## Computed maximum gap near the Fermi level and maximum shift of a host atom across point defects in crystals that contain germanium

We report the maximum gap near the Fermi level and maximum shift of a host atom of 17 point defects in crystals that contain germanium, calculated at the PBEsol level with the unnamed code.

| crystal | crystal structure | defect | max. gap near the Fermi level (eV) | max. shift of a host atom (Å) |
|---|---|---|---|---|
| Si2Ge3SnN8 | Pm | N vacancy (site 2 of 8), cell of 27 atoms | 0.70 | 0.63 |
| CuGeF6 | P-1 | F vacancy (site 2 of 3), cell of 31 atoms | 1.84 | 0.61 |
| Li4Cd2SiGeO8 | Pm | Cd vacancy (site 1 of 2), cell of 31 atoms | 2.63 | 0.43 |
| GeC3 | P-4m2 | Ge vacancy, cell of 31 atoms | 1.37 | 0.43 |
| Ca2GeO4 | P2_1/c | O vacancy (site 4 of 4), cell of 27 atoms | 2.95 | 0.42 |
| Ge2TeS | Cm | Ge vacancy (site 2 of 2), −2% biaxial strain in the (100) plane, cell of 35 atoms | 0.27 | 0.39 |
| Al2Ga2GeO8 | C2/m | O vacancy (next to 1 Al and 2 Ga), cell of 38 atoms | 3.25 | 0.25 |
| InAgGeSe4 | I-4 | Ag vacancy, cell of 34 atoms | 0.86 | 0.20 |
| Zr3GeO8 | I-42m | Zr-on-Ge antisite, cell of 48 atoms | 4.10 | 0.20 |
| Mg14Ge5O24 | Pbam | O vacancy (site 3 of 9), cell of 85 atoms | 2.37 | 0.19 |
| In2SiGeO7 | Cm | O vacancy (site 4 of 5), cell of 32 atoms | 1.49 | 0.19 |
| CuIrGeS4 | Imma | H interstitial, cell of 29 atoms | 0.32 | 0.18 |
| SiGe2SnO8 | P1 | Si-on-Ge antisite (site 1 of 2), cell of 36 atoms | 3.41 | 0.17 |
| BaLiAgGeSe4 | I-4 | Se-on-Ge antisite, cell of 32 atoms | 0.77 | 0.17 |
| ZrTiGe2O8 | Immm | Ti-on-Zr antisite, cell of 48 atoms | 1.33 | 0.12 |
| SiGe5N8 | Cc | Si-on-Ge antisite (site 1 of 5), cell of 28 atoms | 2.71 | 0.11 |
| MgAg2GeTe4 | I-42m | Mg-on-Ag antisite, cell of 32 atoms | 0.37 | 0.09 |

- We find no clear connection between the maximum gap near the Fermi level and the maximum shift of a host atom in this set.
- The 3 crystals that contain silver have a mean maximum shift of a host atom of 0.15 Å, compared with 0.31 Å for the rest.
- The maximum shift of a host atom ranges from 0.09 Å for the Mg-on-Ag antisite in MgAg2GeTe4 to 0.63 Å for the N vacancy in Si2Ge3SnN8.